# Calculated surface energy and mean nearest-neighbour distance of films with (010) faces

For 17 films with (010) faces I computed the surface energy and mean nearest-neighbour distance with PET-OMat-S in UPET 0.3.1. The table gives the results.

| crystal | crystal structure | film | surface energy (J/m²) | mean nearest-neighbour distance (Å) |
|---|---|---|---|---|
| HfTiVN3(010) | Imm2 | 4.4 Å | 1.145 | 2.07 |
| Fe2Co(010) | Fmmm | 7.9 Å | 2.390 | 2.43 |
| ScAl3N4(010) | Cm | 4.8 Å | 1.828 | 1.86 |
| Ti3CoPd2Ge3(010) | Amm2 | 22.9 Å | 1.800 | 2.49 |
| Al3Sb2As(010) | Imm2 | 12.7 Å | 0.543 | 2.55 |
| BaSeS(010) | Cc | 4.9 Å | 0.339 | 2.52 |
| TaNbC2(010) | R-3m | 7.9 Å | 2.841 | 2.16 |
| NbW(010) | Cmmm | 9.1 Å | 2.589 | 2.73 |
| TiMo(010) | Cmmm | 9.3 Å | 1.940 | 2.67 |
| TaW2(010) | Fmmm | 6.9 Å | 2.972 | 2.74 |
| BaGa2As2(010) | P2_1/c | 20.2 Å | 0.683 | 2.65 |
| SrLiSbS3(010) | P2_1/c | 12.4 Å | 0.605 | 2.49 |
| NbAl(010) | Cmmm | 19.3 Å | 1.590 | 2.80 |
| Si2Ge2SnC(010) | Imm2 | 3.8 Å | 0.749 | 2.29 |
| Ca2CdPd(010) | Amm2 | 4.2 Å | 0.523 | 2.85 |
| ZrTe(010) | Pnma | 7.6 Å | 0.847 | 2.82 |
| ScAlN2(010) | Pmmn | 6.5 Å | 0.995 | 2.09 |

I find no clear link between the mean nearest-neighbour distance and the surface energy in this set. With a mean nearest-neighbour distance of 2.67 Å for TiMo(010) and 2.65 Å for BaGa2As2(010), the two are close, yet the surface energy differs clearly: 1.940 J/m² against 0.683 J/m².